**Volume per atom and band gap of crystals that contain germanium from calculation**

For 10 crystals that contain germanium, the volume per atom and band gap listed here were calculated with PW91, using GPAW 26.7.0.

\begin{tabular}{lrrr}
\hline
crystal & structure & volume per atom (Å³) & band gap (eV) \\
\hline
MnNi2Ge & Heusler & 12.25 & 0.000 \\
TiGe & P6\_3/mmc & 21.61 & 0.000 \\
SnGeSiC & R3m & 19.02 & 0.000 \\
GeSe & rock salt & 22.61 & 0.000 \\
Pt2Ge & P6\_3/mmc & 16.03 & 0.000 \\
Si3Ge4Sn & P-43m & 23.77 & 0.179 \\
Si3Ge & R3m & 21.22 & 0.562 \\
GeTe & R3m & 27.98 & 0.576 \\
SiGe & zinc blende & 22.04 & 0.620 \\
GeO2 & P3\_121 & 14.36 & 3.114 \\
\hline
\end{tabular}

Within this set, knowing the band gap gives no clear indication of the volume per atom. With PW91, calculated band gaps usually fall below the measured values.